Calculations with PBE+D3(BJ) in SIESTA provided the shear modulus, minimum direct gap and elastic constant C44 of the 9 crystals that contain cadmium in the table.

| crystal | shear modulus (GPa) | minimum direct gap (eV) | C44 (GPa) |
|---|---|---|---|
| Zn3CdO4 (P-43m) | 30.1 | 0.48 | 49.52 |
| CdZnS2 (P3m1) | 23.2 | 1.57 | 21.35 |
| CdSe (P3_221) | 19.4 | 0.69 | 17.68 |
| ZnCdHgS3 (P3m1) | 18.1 | 0.70 | 15.75 |
| ZnCdTe2 (P3m1) | 15.6 | 0.85 | 14.05 |
| CdSe (wurtzite) | 11.8 | 0.74 | 10.04 |
| CdTe (zinc blende) | 11.1 | 0.78 | 16.28 |
| Cd2TeSe (P3m1) | 10.4 | 0.34 | 9.37 |
| Na2Cd3Te4 (P-43m) | 2.2 | 1.10 | 0.82 |

A higher shear modulus is mostly accompanied by a higher elastic constant C44 in this table. Although the shear modulus of ZnCdTe2 (15.6 GPa) is higher than that of CdTe (11.1 GPa), the elastic constant C44 of ZnCdTe2 (14.05 GPa) is lower than that of CdTe (16.28 GPa).